### Computed values of Poisson's ratio and transverse speed of sound for crystals that contain copper

Calculations with MACE-MPA-0 in MACE 0.3.16 yield the Poisson's ratio and transverse speed of sound of 8 crystals that contain copper, which the table collects.

```
crystal            Poisson's ratio  transverse speed of sound (km/s)
Cs3CuO (P6_3/mmc)             0.27                             1.259
CdCu5O6 (Cm)                  0.31                             1.947
Ta2CuAgO6 (R32)               0.32                             2.907
Al3CoCu3 (Imm2)               0.34                             2.666
CuPt8 (I4/mmm)                0.38                             1.792
NiCu3Ag2Sn2 (Pm)              0.38                             1.625
CuAu2Sn3 (P-6m2)              0.39                             1.285
Sc2CuAgS4 (I-4)               0.42                             1.703
```

The highest transverse speed of sound in the table belongs to Ta2CuAgO6, the lowest transverse speed of sound to Cs3CuO. The Poisson's ratio does not follow the transverse speed of sound in any recognisable way within this table.